Films with (11-20) faces: band gap and surface energy

For 9 films with (11-20) faces the table gives band gap and surface energy, each value calculated at the PBE level with VASP 6.6.1.

| crystal | crystal structure | film | band gap (eV) | surface energy (J/m²) |
|---|---|---|---|---|
| Hf4N3(11-20) | R3m | 8.0 Å | 0.00 | 2.3 |
| Hf3NbC4(11-20) | R-3m | 8.1 Å | 0.00 | 3.4 |
| NaS(11-20) | P6_3/mmc | 6.8 Å | 1.28 | 0.4 |
| Si3Ge4C(11-20) | P3m1 | 9.5 Å | 0.27 | 0.7 |
| Ga4InAs5(11-20) | R3m | 4.1 Å | 1.51 | 0.4 |
| Si3SnC4(11-20) | P3m1 | 8.1 Å | 0.28 | 2.0 |
| Al3In2As3P2(11-20) | R3m | 6.2 Å | 0.55 | 0.7 |
| Al2CuAgO4(11-20) | P-6m2 | 5.8 Å | 1.11 | 1.1 |
| ScAl2InN4(11-20) | R-3m | 7.7 Å | 0.00 | 2.2 |

If you sort by band gap, the surface energies tend to drop as you go, so a larger band gap mostly goes with a lower surface energy. An exception is Al2CuAgO4(11-20): its band gap is larger than that of Si3Ge4C(11-20) (1.11 eV against 0.27 eV), yet its surface energy is higher (1.1 J/m² against 0.7 J/m²).